Films that contain nickel: density of states near the Fermi level, surface energy and work function

Here 8 films that contain nickel are set side by side by their density of states near the Fermi level, surface energy and work function. Every value was computed with r2SCAN using GPAW 26.7.0.

\begin{tabular}{lrrrrr}
\hline
crystal & crystal structure & film & DOS within 0.2 eV of the Fermi level (states/eV per atom) & surface energy (J/m²) & work function (eV) \\
\hline
NiSi(010) & Pmmn & 16.4 Å & 0.3 & 1.75 & 4.9 \\
TiNiSi4(101) & P4/mmm & 12.6 Å & 0.4 & 1.47 & 5.0 \\
CoNiGe2(010) & Pmn2\_1 & 10.6 Å & 0.7 & 2.42 & 4.8 \\
NiH(110) & rock salt & 3.9 Å & 0.9 & 1.90 & 4.4 \\
NbNi3(100) & Pmmn & 4.2 Å & 0.9 & 2.36 & 4.8 \\
Ni2SiGe(001) & P2\_1/m & 11.3 Å & 0.4 & 1.56 & 4.6 \\
NiAs(10-10) & NiAs type & 6.2 Å & 0.8 & 0.97 & 5.1 \\
Ni2Cu3(001) & C2/m & 11.8 Å & 1.0 & 2.57 & 4.5 \\
\hline
\end{tabular}

The work function spans a range from 4.4 eV for NiH(110) up to 5.1 eV for NiAs(10-10). Broadly speaking, a higher surface energy goes hand in hand with a smaller work function in this table. CoNiGe2(010) and NiH(110) go against the tendency: CoNiGe2(010) has the higher surface energy of the two (2.42 J/m² against 1.90 J/m²), while its work function is larger (4.8 eV against 4.4 eV).